The table below lists the density and volume per atom of 10 crystals that contain zinc, which I calculated with PBE in SIESTA.

| crystal | density (g/cm³) | volume per atom (Å³) |
|---|---|---|
| MgZn3S4 (P3m1) | 3.4 | 21.3 |
| LuYZnOs (F-43m) | 10.7 | 20.1 |
| MgZn3S4 (Pm-3m) | 4.2 | 17.1 |
| ZnInNiP (P3m1) | 6.4 | 17.5 |
| MgZnO2 (Cm) | 4.1 | 12.4 |
| Mg3Zn2O5 (I4/mmm) | 4.7 | 9.9 |
| HfZnO3 (C2/m) | 7.6 | 12.8 |
| Cu2ZnSnS4 (Pmn2_1) | 4.4 | 20.6 |
| Zn2CdO3 (P3m1) | 5.9 | 13.6 |
| Mg2Zn2Te3Se (Fmm2) | 4.3 | 30.8 |

Knowing the volume per atom of a crystal in this set tells me little about its density. Density in g/cm³ is 1.6605 times the mean atomic mass (in u) divided by the volume per atom (in Å³). Mean volume per atom: 12.2 Å³ for the 4 crystals that contain oxygen, 21.2 Å³ for the others. I find the largest volume per atom for Mg2Zn2Te3Se, 30.8 Å³, and the smallest volume per atom for Mg3Zn2O5, 9.9 Å³. Volumes from PBE are usually a little larger than measured, so the densities here are likely slightly low.